The band gap and lattice parameter a shown here for 11 crystals of space group P6_3/mmc that contain sulfur are calculated values. CP2K was used, with LDA as the method. Mean atomic masses are taken from the formulas and are not results of the calculations.

| crystal | mean atomic mass (u) | band gap (eV) | a (Å) |
|---|---|---|---|
| PbS | 119.6 | 1.073 | 4.868 |
| MgS2 | 29.5 | 0.792 | 3.929 |
| InS | 73.4 | 0.681 | 3.821 |
| CuS | 47.8 | 0.000 | 3.713 |
| ScTlS2 | 78.4 | 0.627 | 3.684 |
| GaCuS2 | 49.3 | 0.334 | 3.549 |
| GaS | 50.9 | 1.376 | 3.541 |
| AlTlS2 | 73.9 | 0.000 | 3.523 |
| GeS2 | 45.6 | 0.000 | 3.397 |
| Zr2CS | 56.6 | 0.000 | 3.363 |
| TiS2 | 37.3 | 0.000 | 3.273 |

When the crystals are compared by band gap, those with the larger values are mostly found to have a larger lattice parameter a too. This does not hold for every pair. GaS has a larger band gap than InS (1.376 eV against 0.681 eV), but a smaller lattice parameter a (3.541 Å against 3.821 Å).